The table lists the basal-plane phonon-limited resistivity at 300 K, transverse speed of sound and c-axis Drude plasma energy of 10 crystals of four elements, calculated with PBEsol in the unnamed plane-wave code.

| crystal | basal-plane phonon-limited resistivity at 300 K (μΩ cm) | transverse speed of sound (km/s) | c-axis Drude plasma energy (eV) |
|---|---|---|---|
| ZrHf2CN2 (P-3m1) | 13.21 | 4.0 | 7.064 |
| ZrHfCN (P4/mmm) | 13.13 | 4.4 | 6.531 |
| Ti2NbC2N (I4mm) | 19.62 | 5.8 | 5.836 |
| Hf2NbC2N (P3m1) | 39.06 | 4.1 | 4.111 |
| TaAlCoPt (P4mm) | 16.51 | 2.8 | 4.050 |
| Ta2NbVC2 (P3m1) | 30.88 | 3.3 | 2.523 |
| TiCuRuW (P4mm) | 14.63 | 2.9 | 2.476 |
| VWSi3Ge (P4mm) | 14.27 | 4.5 | 2.074 |
| TiMo2CN2 (P-6m2) | 19.59 | 5.5 | 1.448 |
| Ta2WCN2 (P-6m2) | 37.36 | 3.8 | 0.812 |

The transverse speed of sound is highest for Ti2NbC2N, at 5.8 km/s, and lowest for TaAlCoPt, at 2.8 km/s. The c-axis Drude plasma energy does not follow the transverse speed of sound in any clear way here.